The table below collects the density of states near the Fermi level, density, formation energy and mean nearest-neighbour distance for 14 crystals that contain ruthenium. Every value comes from an r2SCAN calculation carried out in VASP 6.6.1.

| crystal | structure | DOS within 0.2 eV of the Fermi level (states/eV per atom) | density (g/cm³) | formation energy (eV/atom) | mean nearest-neighbour distance (Å) |
|---|---|---|---|---|---|
| NbAlNiRu | P4mm | 0.8 | 8.342 | -0.447 | 2.5737 |
| TiNbAl2Ru4 | P4/mmm | 0.6 | 8.741 | -0.809 | 2.6398 |
| PdRuSiGe | P2_1 | 0.1 | 9.160 | -0.402 | 2.4643 |
| RuMoCN | P3m1 | 0.5 | 9.179 | 0.006 | 2.1019 |
| Hf2Ru3MoSi3 | Amm2 | 0.6 | 10.375 | -0.790 | 2.5205 |
| Ti2TaRu4Mo | P4/mmm | 1.0 | 10.809 | -0.406 | 2.6748 |
| IrRuSi2 | P4/mmm | 0.6 | 11.285 | -0.429 | 2.5511 |
| NiRu2 | CdI2 type | 1.4 | 11.307 | 0.175 | 2.6018 |
| Ni2Ir3RuSi3 | P3m1 | 0.6 | 11.397 | -0.190 | 2.3570 |
| NiRu3 | Pmm2 | 1.0 | 11.651 | 0.103 | 2.5801 |
| Ru9Mo | P-6m2 | 0.8 | 12.138 | 0.020 | 2.6503 |
| RuWCN | P6_3mc | 0.6 | 12.246 | 0.224 | 2.0553 |
| RuW3N4 | P3m1 | 0.6 | 12.631 | -0.027 | 1.9975 |
| PtRu3 | Imm2 | 1.0 | 14.800 | 0.060 | 2.6548 |

Of all entries, RuWCN has the highest formation energy, at 0.224 eV/atom, while TiNbAl2Ru4 has the lowest formation energy, at -0.809 eV/atom. As a rule, though not without exceptions, the crystals whose density is higher are also those whose formation energy is higher. One departure from this trend is RuW3N4: its density of 12.631 g/cm³ is higher than that of NiRu2 (11.307 g/cm³), yet its formation energy, -0.027 eV/atom, is lower than the 0.175 eV/atom of NiRu2. The density hardly separates IrRuSi2 (11.285 g/cm³) from NiRu2 (11.307 g/cm³), while the formation energy does: -0.429 eV/atom against 0.175 eV/atom.